We start from a table of 10 films that contain tin. The columns give the surface energy relative to the bulk and H2, ionisation energy, band gap and electron affinity, which were obtained from PBEsol calculations run in Quantum ESPRESSO.

```
crystal          crystal structure              film  surface energy against bulk and H2 (J/m²)  ionisation energy (eV)  band gap (eV)  electron affinity (eV)
SiGe2Sn3(11-20)               P3m1   4.3 Å, H-capped                                       0.27                    4.97          1.607                   3.363
Si2GeSn(11-20)                 R3m   6.1 Å, H-capped                                       0.15                    4.73          1.339                   3.392
Si5Sn(11-20)                  P3m1   4.0 Å, H-capped                                       0.12                    5.06          1.992                   3.063
SiGe2Sn(11-20)                 R3m   8.2 Å, H-capped                                       0.21                    4.51          1.000                   3.514
Si2Ge3Sn(010)                 Imm2  18.2 Å, H-capped                                       0.24                    4.11          0.413                   3.701
GeSn(10-10)               wurtzite   3.7 Å, H-capped                                       0.32                    4.82          1.290                   3.533
Si4GeSn(010)                  Imm2   6.0 Å, H-capped                                       0.22                    4.55          0.993                   3.553
Si3Sn(11-20)                  P3m1   4.0 Å, H-capped                                       0.17                    5.50          2.667                   2.831
Si7Sn(010)                    Cmm2  19.0 Å, H-capped                                       0.39                    4.25          0.269                   3.977
SiSn(010)                     Amm2  12.7 Å, H-capped                                       0.34                    4.47          0.839                   3.636
```

Now compare electron affinity with surface energy relative to the bulk and H2. On the whole, the crystals with a larger electron affinity are also the ones whose surface energy relative to the bulk and H2 is higher. An exception appears with SiGe2Sn(11-20) and SiGe2Sn3(11-20). Although SiGe2Sn(11-20) has the larger electron affinity (3.514 eV against 3.363 eV), its surface energy relative to the bulk and H2 of 0.21 J/m² is lower than the 0.27 J/m² of SiGe2Sn3(11-20). The electron affinity alone does not settle the surface energy relative to the bulk and H2. For SiGe2Sn(11-20) and GeSn(10-10), the electron affinity is 3.514 eV and 3.533 eV, nearly equal, but the surface energy relative to the bulk and H2 is 0.21 J/m² and 0.32 J/m².